**Crystals of space group P3m1: effective electron mass, elastic constant C11 and effective hole mass**

We tabulate the effective electron mass, elastic constant C11 and effective hole mass for 11 crystals of space group P3m1. Every entry was calculated. The method is LDA, and the program is VASP.

<table>
<tr><th>crystal</th><th>electron mass (mₑ)</th><th>C11 (GPa)</th><th>hole mass (mₑ)</th></tr>
<tr><td>GaBSbP</td><td>0.4</td><td>202.1</td><td>0.2</td></tr>
<tr><td>MgZn2Se3</td><td>0.1</td><td>102.4</td><td>0.3</td></tr>
<tr><td>Al6SbAs5</td><td>0.3</td><td>129.2</td><td>0.3</td></tr>
<tr><td>TiSiC2</td><td>0.2</td><td>359.9</td><td>0.3</td></tr>
<tr><td>Mg3ZnSe4</td><td>0.2</td><td>80.4</td><td>0.4</td></tr>
<tr><td>Y2Al3GaN6</td><td>0.4</td><td>397.2</td><td>0.6</td></tr>
<tr><td>Sc2Al3GaN6</td><td>0.5</td><td>513.4</td><td>0.7</td></tr>
<tr><td>ScAlGaN3</td><td>0.5</td><td>495.7</td><td>0.7</td></tr>
<tr><td>ZnSiN2</td><td>0.3</td><td>340.5</td><td>0.7</td></tr>
<tr><td>Cu5AgCl6</td><td>0.2</td><td>74.3</td><td>0.9</td></tr>
<tr><td>Mg2ZnCdO4</td><td>0.2</td><td>180.1</td><td>1.1</td></tr>
</table>

The elastic constant C11 mostly grows with the effective electron mass. A few crystals may break this pattern. Compare Al6SbAs5 with TiSiC2. The effective electron mass is larger for Al6SbAs5, at 0.3 mₑ against 0.2 mₑ. The elastic constant C11 of Al6SbAs5, 129.2 GPa, is nevertheless lower than that of TiSiC2, 359.9 GPa. Cu5AgCl6 and MgZn2Se3 likewise go against the tendency. The effective electron mass of Cu5AgCl6 (0.2 mₑ) is larger than that of MgZn2Se3 (0.1 mₑ). Even so, the elastic constant C11 of Cu5AgCl6 (74.3 GPa) is lower than that of MgZn2Se3 (102.4 GPa). Of all crystals here, Sc2Al3GaN6 has the highest elastic constant C11. Its value is 513.4 GPa. The lowest elastic constant C11 is that of Cu5AgCl6, at 74.3 GPa.